# Surface energy and ionisation energy for films that contain yttrium

12 films that contain yttrium, surface energy and ionisation energy. All values calculated with PBE in GPAW.

```
crystal            crystal structure    film  surface energy (J/m²)  ionisation energy (eV)
YSc2N3(010)                     Immm   4.7 Å                  1.003                     3.1
YPbPS(110)                    P4/mmm   8.7 Å                  0.455                     3.2
YScN2(110)                    P4/mmm  11.8 Å                  0.919                     3.2
YScAlN3(100)                    C2/m  14.4 Å                  2.074                     3.3
YSc5N6(100)                     C2/m   9.7 Å                  2.594                     3.4
LuY2Ni3Sb3(11-20)               P3m1   4.5 Å                  1.169                     3.5
YCrO3(100)                      Pnma  11.2 Å                  1.383                     4.0
YIn2N3(010)                     Immm   9.7 Å                  0.767                     4.1
LuYBiAs(11-20)                   R3m   4.2 Å                  0.837                     4.4
YCuTeO(11-20)                   P3m1   4.0 Å                  0.176                     4.4
YTaO4(100)                      P2_1  15.5 Å                  1.044                     6.7
YNbO4(100)                      P2_1  15.6 Å                  0.843                     6.8
```

Ionisation energy and surface energy show no clear relation in this table. Mean surface energy: 1.647 J/m² for the 4 crystals that contain scandium, 0.834 J/m² for the rest. The surface energy of YSc5N6(100), 2.594 J/m², is the highest in the table. That of YCuTeO(11-20), 0.176 J/m², is the lowest.